The table below lists the mean nearest-neighbour distance, formation energy, minimum optical phonon frequency and maximum zone-centre phonon frequency without LO shift of 9 crystals that contain phosphorus, calculated with PBEsol in VASP.

| crystal | structure | mean nearest-neighbour distance (Å) | formation energy (eV/atom) | min. optical phonon at Γ (cm⁻¹) | max. phonon at Γ, no LO shift (cm⁻¹) |
|---|---|---|---|---|---|
| In3P2N | Imm2 | 2.298 | -0.07 | 62.55 | 502.9 |
| In6Sb2AsP3 | Cm | 2.602 | -0.12 | 41.23 | 299.1 |
| Al2InBP4 | P3m1 | 2.249 | -0.18 | 49.29 | 675.8 |
| AlIn2AsP2 | Imm2 | 2.441 | -0.30 | 67.27 | 416.8 |
| BaCd2P2 | P-3m1 | 2.756 | -0.62 | 68.26 | 256.9 |
| YAlAsP | Pmm2 | 2.501 | -0.62 | 64.42 | 354.1 |
| Lu3InP | Pm-3m | 2.725 | -0.67 | 55.46 | 420.8 |
| Ca4P2O | I4/mmm | 2.507 | -1.73 | 101.96 | 462.6 |
| TaPO4 | Cmmm | 1.766 | -2.11 | 124.12 | 811.8 |

Minimum optical phonon frequency ranges from 41.23 cm⁻¹ for In6Sb2AsP3 up to 124.12 cm⁻¹ for TaPO4. Crystals with a higher formation energy mostly have a lower minimum optical phonon frequency, though not in every case. One exception: AlIn2AsP2 has the higher formation energy (-0.30 eV/atom against -0.67 eV/atom for Lu3InP), yet its minimum optical phonon frequency (67.27 cm⁻¹) is higher than that of Lu3InP (55.46 cm⁻¹). Comparing In3P2N with Al2InBP4 gives another exception. The formation energy is higher for In3P2N (-0.07 eV/atom, compared with -0.18 eV/atom for Al2InBP4), yet the minimum optical phonon frequency of In3P2N is higher (62.55 cm⁻¹, compared with 49.29 cm⁻¹ for Al2InBP4). The 5 crystals that contain indium have a mean minimum optical phonon frequency of 55.16 cm⁻¹. The others average 89.69 cm⁻¹.